I ran r2SCAN calculations in GPAW for 9 crystals that contain tantalum. The table gives their formation energies. Unlike the other columns, the mean atomic mass is fixed by the formula.

| crystal | structure | formation energy (eV/atom) | mean atomic mass (u) |
|---|---|---|---|
| LuTaZnPt | P4mm | -0.45 | 154.1 |
| TaNbW2C2N2 | Pm | -0.76 | 86.7 |
| Ta2NbCN2 | Amm2 | -1.05 | 82.5 |
| TaNb2C3 | C2/m | -0.61 | 67.1 |
| TaNbVN3 | P-6m2 | -1.28 | 61.1 |
| TaNb5C6 | P-6 | -0.22 | 59.8 |
| TiTaSn2O6 | P4/mmm | -2.23 | 56.2 |
| TiTa2Al9 | C2/m | -0.40 | 54.4 |
| TaV5N6 | P-62m | -1.20 | 43.3 |

I see no clear relation between formation energy and mean atomic mass in this table. The formation energy ranges from -2.23 eV/atom for TiTaSn2O6 to -0.22 eV/atom for TaNb5C6.

Not all of these crystals are known to be makeable. Calculations of this kind cannot settle that. Some exist only on paper.